Below you will find 8 crystals that contain iron, together with their maximum atomic spin moments. These numbers were calculated using VASP and PBE+rVV10L. The crystal structures used here had already been relaxed with PBE, which is a different method. Only the mean atomic mass column was not calculated in this way: it is taken from the formula.

| crystal | mean atomic mass (u) | max. spin moment of an atom (μB) |
|---|---|---|
| FeAu4 (R-3m) | 169 | 3.0 |
| FePd4 (R-3m) | 96 | 3.0 |
| YFeNi4Se8 (F-43m) | 72 | 2.9 |
| Mn3Fe2RuAs3 (Amm2) | 67 | 3.2 |
| MnFeAs (P-62m) | 62 | 3.1 |
| Fe8Si6GeSn (R3) | 50 | 1.8 |
| AlFe (CsCl type) | 41 | 0.7 |
| YFeNi4O8 (F-43m) | 36 | 3.5 |

In this table, the maximum atomic spin moment and the mean atomic mass show no clear relation to each other. Of the crystals in the table, YFeNi4O8 has the largest maximum atomic spin moment, at 3.5 μB, and AlFe has the smallest, at 0.7 μB. Calculations of this kind do not tell us whether all of these crystals can actually be made, and some exist only on paper.